Calculated density, elastic constant C12 and mean nearest-neighbour distance of crystals that contain oxygen

Listed here are 12 crystals that contain oxygen together with their density, elastic constant C12 and mean nearest-neighbour distance. The calculations used SevenNet-l3i5 as implemented in SevenNet 0.13.0. Unlike the other columns, the mean atomic mass needs no calculation beyond the formula.

| crystal | mean atomic mass (u) | density (g/cm³) | C12 (GPa) | mean nearest-neighbour distance (Å) |
|---|---|---|---|---|
| TiAl3O6 (R3) | 22.48 | 4.02 | 177.50 | 1.8955 |
| Mg6TeSO12 (R-3) | 24.87 | 3.85 | 106.14 | 1.8878 |
| Al4CdCuO8 (F-43m) | 29.42 | 4.75 | 155.67 | 1.9544 |
| Mg2Ge3O8 (P6_3mc) | 30.35 | 4.71 | 123.13 | 1.9349 |
| Mg2ZrHfO6 (P4/mmm) | 41.43 | 4.98 | 163.69 | 2.2134 |
| MnSnO3 (R32) | 44.33 | 5.87 | 127.94 | 2.1068 |
| ScAgO2 (R-3m) | 46.21 | 5.40 | 70.13 | 2.1091 |
| LiEuO2 (R-3m) | 47.72 | 4.78 | 50.24 | 1.9579 |
| Ba2SrZr3O9 (P4/mmm) | 52.00 | 5.68 | 77.55 | 2.2850 |
| ZnCdO2 (R3m) | 52.45 | 5.95 | 84.08 | 2.0513 |
| Ba2ZrHfO6 (P4/mmm) | 64.04 | 7.03 | 80.55 | 2.2807 |
| NbPbO3 (cubic perovskite) | 69.62 | 8.29 | 96.94 | 2.2287 |

As a rule, the entries with a higher mean atomic mass are those with a lower elastic constant C12. The trend does not hold for NbPbO3 and ScAgO2. Although the mean atomic mass of NbPbO3 is higher (69.62 u versus 46.21 u), its elastic constant C12 is higher (96.94 GPa versus 70.13 GPa). The elastic constant C12 is highest for TiAl3O6 and lowest for LiEuO2, at 177.50 GPa and 50.24 GPa respectively. Such calculations leave open whether all of these crystals can be made, since some exist only on paper.